## Reading a table of point defects in crystals that contain oxygen: maximum atomic spin moment and maximum gap near the Fermi level

For this exercise we take 17 point defects in crystals that contain oxygen and tabulate their maximum atomic spin moment and maximum gap near the Fermi level. Every value was calculated with r2SCAN, using VASP. Before these calculations were made, each structure was relaxed using PBEsol.

```
crystal	crystal structure	defect	max. spin moment of an atom (μB)	max. gap near the Fermi level (eV)
LaYAl2O6	R32	La vacancy, cell of 39 atoms	0.336	5.1
Zr2SiGeO8	P-4m2	Al-doped, cell of 24 atoms	0.172	5.0
MgSnO3	R-3	Na-doped, cell of 40 atoms	0.094	3.3
MgGeO3	C2/m	25% In	0.478	2.9
SrTiO3	cubic perovskite	Ti vacancy, cell of 34 atoms	0.317	2.6
La3Al3N2O6	Cm	La vacancy (next to 1 N and 3 O), cell of 27 atoms	1.056	2.4
MoPO5	P4/n	Ge-doped, cell of 28 atoms	0.656	2.3
ZrTiPb2O6	P4mm	4.17% N	0.473	2.2
SiGeSn2O8	P2/m	Sn vacancy, cell of 47 atoms	0.625	1.9
Li2TaNbO6	R3	Nb vacancy, cell of 39 atoms	0.877	1.8
GeO2	P3_121	Ge vacancy, cell of 26 atoms	0.869	1.5
SrBi2O6	P-31m	N-doped, cell of 27 atoms	0.676	1.5
K2SnO3	Pnma	Sn vacancy, cell of 23 atoms	0.416	1.3
RbAgO	I4/mmm	Co-doped, cell of 36 atoms	1.885	0.9
MnO	R-3m	Ag-doped, −3.6% biaxial strain in the (0001) plane, cell of 28 atoms	4.435	0.9
GeSnO4	Pmn2_1	Sn vacancy, cell of 23 atoms	0.647	0.8
TiMnO3	R3c	V-doped, cell of 40 atoms	4.357	0.4
```

Looking down the maximum gap near the Fermi level column, the values run from 0.4 eV for V-doped TiMnO3 up to 5.1 eV for the La vacancy in LaYAl2O6. The maximum gap near the Fermi level and the maximum atomic spin moment broadly move in opposite directions: the crystals with a larger maximum gap near the Fermi level are, for the most part, those with a smaller maximum atomic spin moment. Compare the La vacancy in La3Al3N2O6 with the Sn vacancy in K2SnO3. The maximum gap near the Fermi level of the La vacancy in La3Al3N2O6 is larger (2.4 eV against 1.3 eV), while its maximum atomic spin moment is larger (1.056 μB against 0.416 μB).